Calculations with PBE+D3(BJ) in VASP were performed for 8 crystals that contain titanium, and the resulting formation energy, mean nearest-neighbour distance and density are collected in the table below. The mean atomic mass in the table is not a result of the calculations but follows from the formula.

| crystal | structure | mean atomic mass (u) | formation energy (eV/atom) | mean nearest-neighbour distance (Å) | density (g/cm³) |
|---|---|---|---|---|---|
| TiSn3Se8 | C2/m | 86.31 | -0.517 | 2.661 | 5.9 |
| Ti4TeSe6S | P3m1 | 68.75 | -1.104 | 2.535 | 5.5 |
| TiSn2Se3S3 | R3 | 68.71 | -0.645 | 2.529 | 4.9 |
| TiWSe2S2 | P3m1 | 75.63 | -0.926 | 2.466 | 6.6 |
| Ti3WSe5S3 | Pm | 68.21 | -0.964 | 2.459 | 5.7 |
| TiReTeS3 | P3m1 | 76.31 | -0.642 | 2.456 | 6.4 |
| Ti2SeS3 | P-3m1 | 45.15 | -1.341 | 2.429 | 4.0 |
| Ti3ReS8 | P-6m2 | 48.86 | -1.053 | 2.412 | 4.5 |

In this set, the mean nearest-neighbour distance is largest for TiSn3Se8 and smallest for Ti3ReS8, with values of 2.661 Å and 2.412 Å. A larger mean nearest-neighbour distance tends to go with a higher mean atomic mass in this table. TiSn2Se3S3 and TiReTeS3 run against this tendency. Although TiSn2Se3S3 has the larger mean nearest-neighbour distance (2.529 Å, compared with 2.456 Å for TiReTeS3), its mean atomic mass of 68.71 u is lower than the 76.31 u of TiReTeS3.